Minimum direct gap and ionisation energy in sheets that contain sulfur

For 7 sheets that contain sulfur I computed the minimum direct gap and ionisation energy using RPBE as implemented in GPAW. The values are collected below. I used structures relaxed with PBE+D3(BJ) as input for these calculations.

| crystal | form | minimum direct gap (eV) | ionisation energy (eV) |
|---|---|---|---|
| ZrS2 | 4 layers | 1.5 | 6.2 |
| InS | single layer | 2.0 | 6.3 |
| WSeS | 4 layers | 1.7 | 5.1 |
| MoS2 | 2 layers | 1.7 | 5.4 |
| WTeS | single layer | 1.5 | 4.6 |
| Zr2Hf3S10 | 2 layers | 1.0 | 6.3 |
| HfSeS | single layer | 1.7 | 5.7 |

The minimum direct gap and the ionisation energy appear unrelated here.